For 8 crystals of four elements, the effective electron mass, effective hole mass and formation energy were computed at the TPSS level with VASP 6.6.1. The table gives the results.

\begin{tabular}{lrrr}
\hline
crystal & electron mass (mₑ) & hole mass (mₑ) & formation energy (eV/atom) \\
\hline
Y2SiGeO7 (Cm) & 0.48 & 2.895 & -3.004 \\
Mg6AsP2Br3 (R32) & 0.24 & 0.596 & -0.808 \\
ScTaSn2O6 (Fm-3m) & 0.24 & 0.383 & -2.307 \\
TiSnPb2O6 (I4mm) & 0.32 & 0.618 & -1.953 \\
HfTiPb2O6 (Fm-3m) & 0.80 & 0.447 & -2.494 \\
Sc2GaInO6 (R3) & 0.37 & 1.466 & -2.655 \\
MgPb2Se2S (P3m1) & 0.25 & 0.227 & -0.832 \\
SrZnPF (P4/nmm) & 0.25 & 0.451 & -1.924 \\
\hline
\end{tabular}

As the formation energy grows, the effective electron mass tends to fall, though not in every case. An exception appears between MgPb2Se2S (formation energy -0.832 eV/atom, effective electron mass 0.25 mₑ) and ScTaSn2O6 (formation energy -2.307 eV/atom, effective electron mass 0.24 mₑ). The formation energy is higher for MgPb2Se2S, but its effective electron mass is larger. Crystals that contain oxygen (5 in the table) reach a mean formation energy of -2.483 eV/atom, compared with -1.188 eV/atom for the rest.